Calculations with MACE-MPA-0 in MACE were carried out for 13 films that contain copper. The resulting surface energy and mean nearest-neighbour distance are summarized in the table.

```
crystal         crystal structure    film  surface energy (J/m²)  mean nearest-neighbour distance (Å)
TaCu(11-20)                  R-3m   5.5 Å                    1.8                                2.630
CuRh2(101)                 I4/mcm   9.1 Å                    1.5                                2.493
Cu2Pt(010)                 P2_1/m   5.4 Å                    1.7                                2.525
Al4Cu(001)                   I4/m   5.9 Å                    0.8                                2.671
Cu2GeTe3(010)                Imm2  12.6 Å                    0.2                                2.565
Ni2CuIr(110)                 Pmmm   4.2 Å                    1.7                                2.518
Ba2CuO3(100)                 Immm   9.4 Å                    1.1                                2.174
CuAu3Sn4(100)                C2/m  16.5 Å                    0.7                                2.726
Ba2Cu2O3(100)                C2/m  19.4 Å                    0.5                                2.011
CoCu2(110)                 I4/mmm   8.7 Å                    1.6                                2.457
CuAgGeSe3(010)                 Cm   8.2 Å                    0.2                                2.423
CoCuSi4(11-20)               R-3m   7.7 Å                    1.0                                2.332
NiCu3Ru(110)                 I4mm   3.6 Å                    1.7                                2.415
```

For the crystals considered here, mean nearest-neighbour distance and surface energy vary largely independently of each other. The surface energy of CuAgGeSe3(010) is 0.2 J/m², that of NiCu3Ru(110) is 1.7 J/m², although their mean nearest-neighbour distances are close, at 2.423 Å and 2.415 Å. The largest mean nearest-neighbour distance in the table is found for CuAu3Sn4(100) (2.726 Å), and the smallest mean nearest-neighbour distance for Ba2Cu2O3(100) (2.011 Å).